## A table of bulk modulus, mean nearest-neighbour distance and Debye temperature for crystals of space group Pmm2

Here we look at 7 crystals of space group Pmm2. For each one, the table gives the bulk modulus, mean nearest-neighbour distance and Debye temperature as calculated with PET-OMat-S+D3(BJ) using UPET 0.3.1.

<table>
<tr><th>crystal</th><th>bulk modulus (GPa)</th><th>mean nearest-neighbour distance (Å)</th><th>elastic Debye temperature (K)</th></tr>
<tr><td>Zn8Te7Se</td><td>50.06</td><td>2.589</td><td>210.55</td></tr>
<tr><td>Mg8Te7Se</td><td>38.38</td><td>2.724</td><td>174.74</td></tr>
<tr><td>YAgTeS</td><td>47.82</td><td>2.660</td><td>238.52</td></tr>
<tr><td>Cd8Te7Se</td><td>40.58</td><td>2.780</td><td>149.17</td></tr>
<tr><td>In3AsP2</td><td>60.71</td><td>2.569</td><td>265.54</td></tr>
<tr><td>AlGaSbP</td><td>64.69</td><td>2.460</td><td>333.35</td></tr>
<tr><td>Al5Sb3Te3</td><td>39.08</td><td>2.625</td><td>236.18</td></tr>
</table>

A quick scan shows that the Debye temperature ranges from 149.17 K for Cd8Te7Se up to 333.35 K for AlGaSbP. Next, compare Debye temperature and mean nearest-neighbour distance. In this table, a higher Debye temperature usually goes along with a smaller mean nearest-neighbour distance.

Exceptions do occur, such as YAgTeS compared with Zn8Te7Se. With 238.52 K against 210.55 K, YAgTeS has the higher Debye temperature, but its mean nearest-neighbour distance (2.660 Å) is larger than that of Zn8Te7Se (2.589 Å). On average, the Debye temperature is 178.15 K for the 3 crystals that contain selenium and 268.40 K for the remaining ones.